Below are maximum shift of a host atom, defect formation energy and outward shift of the neighbours of 15 indium vacancies in crystals that contain arsenic. None of the values is measured. They were computed in MACE with MACE-MPA-0.

| crystal | crystal structure | defect | max. shift of a host atom (Å) | defect formation energy (eV) | mean outward shift of neighbours (Å) |
|---|---|---|---|---|---|
| GaInAs2 | P-4m2 | In vacancy, cell of 31 atoms | 0.336 | 1.8 | -0.33 |
| AlInAs2 | P-4m2 | In vacancy, −2.4% biaxial strain in the (001) plane, cell of 31 atoms | 0.462 | 1.8 | -0.39 |
| GaIn3As4 | P-43m | In vacancy, cell of 31 atoms | 0.299 | 1.9 | -0.29 |
| AlIn2As3 | Imm2 | In vacancy, cell of 29 atoms | 0.348 | 2.2 | -0.29 |
| In6Sb5As | P-4m2 | In vacancy (site 1 of 3), cell of 23 atoms | 0.479 | 2.0 | -0.38 |
| GaIn3Sb2As2 | Pm | In vacancy (site 2 of 3), cell of 31 atoms | 0.579 | 1.1 | -0.49 |
| Ga2In3As5 | Imm2 | In vacancy (site 1 of 2), cell of 29 atoms | 0.401 | 2.0 | -0.34 |
| InAs | wurtzite | In vacancy, +2% biaxial strain in the (0001) plane, cell of 35 atoms | 0.270 | 2.1 | -0.26 |
| Ga3In2As5 | Imm2 | In vacancy, cell of 29 atoms | 0.443 | 1.9 | -0.35 |
| In2AsP | Cm | In vacancy (site 5 of 6), cell of 23 atoms | 0.361 | 2.6 | -0.24 |
| In3AsP2 | P3m1 | In vacancy (next to 4 P), cell of 23 atoms | 0.178 | 3.1 | -0.17 |
| In4Sb3As | R3m | In vacancy (site 4 of 4), cell of 31 atoms | 0.363 | 1.5 | -0.36 |
| In2SbAs | R3m | In vacancy (next to 1 As and 3 Sb), cell of 27 atoms | 0.483 | 1.3 | -0.43 |
| In6SbAsP4 | Pm | In vacancy (site 1 of 6), cell of 23 atoms | 0.214 | 3.0 | -0.16 |
| AlIn5As6 | P3m1 | In vacancy (site 4 of 5), cell of 35 atoms | 0.367 | 2.3 | -0.35 |

The defect formation energy and the outward shift of the neighbours tend to rise together. Crystals with a higher defect formation energy mostly have a larger outward shift of the neighbours. Compare the In vacancy in In6Sb5As with the In vacancy in GaInAs2. The defect formation energy of the In vacancy in In6Sb5As is higher, at 2.0 eV against 1.8 eV. The outward shift of the neighbours of the In vacancy in In6Sb5As is smaller, at -0.38 Å against -0.33 Å. This breaks the trend. One more case is the In vacancy in AlIn5As6 against the In vacancy in GaIn3As4. For defect formation energy, the In vacancy in AlIn5As6 has 2.3 eV and the In vacancy in GaIn3As4 has 1.9 eV. For outward shift of the neighbours, the In vacancy in AlIn5As6 has -0.35 Å and the In vacancy in GaIn3As4 has -0.29 Å. The In vacancy in AlIn5As6 thus combines the higher defect formation energy with the smaller outward shift of the neighbours. The 3 crystals that contain phosphorus have a mean defect formation energy of 2.9 eV. The others average 1.8 eV. Each defect is neutral. Its energy counts atoms as exchanged with the pure elements.